**Calculated density of states near the Fermi level and energy above the bulk of single layers**

This report covers 9 single layers. For each of them I calculated the density of states near the Fermi level and energy above the bulk with PBE+D3(BJ) in VASP 6.6.1, and the table gives the values.

| crystal | DOS within 0.2 eV of the Fermi level (states/eV per atom) | energy above the bulk (J/m²) |
|---|---|---|
| ScNbSe4 | 0.1 | 0.52 |
| AuSe | 0.2 | 0.51 |
| TiSnSeS3 | 0.2 | 0.39 |
| GaIn2S4 | 0.4 | 0.30 |
| NbMo2Se3S3 | 0.5 | 0.60 |
| NbSbTe4 | 0.6 | 0.52 |
| Cu2Sb2Se5 | 0.6 | 0.47 |
| NiPtSe2 | 0.6 | 0.90 |
| YScCl2 | 1.1 | 0.25 |

I find the highest density of states near the Fermi level for YScCl2, at 1.1 states/eV per atom, and the lowest density of states near the Fermi level for ScNbSe4, at 0.1 states/eV per atom. I see no clear relation between energy above the bulk and density of states near the Fermi level in this table.